### Table of outward shift of the neighbours, density of states near the Fermi level and defect formation energy for ruthenium vacancies

For 10 ruthenium vacancies, the outward shift of the neighbours, density of states near the Fermi level and defect formation energy were calculated with PBE, using VASP, and are collected in the following table.

| crystal | crystal structure | defect | mean outward shift of neighbours (Å) | DOS within 0.4 eV of the Fermi level (states/eV per atom) | defect formation energy (eV) |
|---|---|---|---|---|---|
| ZnRuB4 | Pmm2 | Ru vacancy, cell of 23 atoms | -0.028 | 0.4 | 3.4 |
| Ru | hcp | Ru vacancy, cell of 35 atoms | -0.002 | 0.9 | 2.8 |
| NbRu3O8 | Cmmm | Ru vacancy (site 2 of 2), cell of 23 atoms | 0.067 | 0.7 | 2.4 |
| TaRu3 | Cu3Au type | Ru vacancy, cell of 31 atoms | -0.018 | 1.1 | 2.4 |
| NbRu3 | Cu3Au type | Ru vacancy, cell of 31 atoms | -0.015 | 1.1 | 2.1 |
| ScRu2 | P6_3/mmc | Ru vacancy (site 1 of 2), cell of 35 atoms | -0.068 | 1.0 | 1.6 |
| Al6Cu2Ru | P-3m1 | Ru vacancy, cell of 35 atoms | -0.001 | 0.4 | 1.4 |
| ScRuP | P-62m | Ru vacancy, cell of 26 atoms | -0.013 | 0.4 | 1.2 |
| BaRu2As2 | I4/mmm | Ru vacancy, cell of 24 atoms | -0.141 | 0.5 | 1.0 |
| AlRhRu | I4mm | Ru vacancy, cell of 26 atoms | -0.001 | 1.1 | 0.7 |

Within this table, the defect formation energy gives no clear indication of the outward shift of the neighbours. The outward shift of the neighbours ranges from -0.141 Å for the Ru vacancy in BaRu2As2 to 0.067 Å for the Ru vacancy in NbRu3O8. The defect energies are for neutral defects, with atoms exchanged with the pure elements.